Calculated electron affinity and minimum direct gap (method r2SCAN, code VASP 6.6.1) are tabulated for 11 films with (0001) faces. All calculations start from structures previously relaxed with PBEsol.

| crystal | crystal structure | film | electron affinity (eV) | minimum direct gap (eV) |
|---|---|---|---|---|
| CO2(0001) | P3_121 | 6.1 Å | 3.949 | 5.929 |
| Lu2O3(0001) | P-3m1 | 5.6 Å | 2.560 | 4.733 |
| La2O3(0001) | P-3m1 | 6.0 Å | 1.330 | 4.581 |
| MgGeO3(0001) | R-3 | 4.6 Å | 1.320 | 4.116 |
| Si3N4(0001) | P6_3/m | 5.8 Å | 3.642 | 2.784 |
| Bi2O3(0001) | R-3c | 9.2 Å | 1.740 | 2.366 |
| CaMg2Sb2(0001) | P-3m1 | 22.4 Å | 2.567 | 2.197 |
| In2O3(0001) | R-3c | 4.9 Å | 4.062 | 1.717 |
| Ge15P2N18(0001) | – | 8 Å, P at the surface | 4.693 | 1.336 |
| Ge3N4(0001) | P6_3/m | 4.6 Å | 5.665 | 0.671 |
| Ge(0001) | P6_3/mmc | 13.2 Å, H-capped | 3.959 | 0.533 |

Crystals with a larger electron affinity tend to have a smaller minimum direct gap. Compare CO2(0001) and Bi2O3(0001): electron affinity 3.949 eV and 1.740 eV, minimum direct gap 5.929 eV and 2.366 eV. Despite the larger electron affinity, CO2(0001) has the larger minimum direct gap.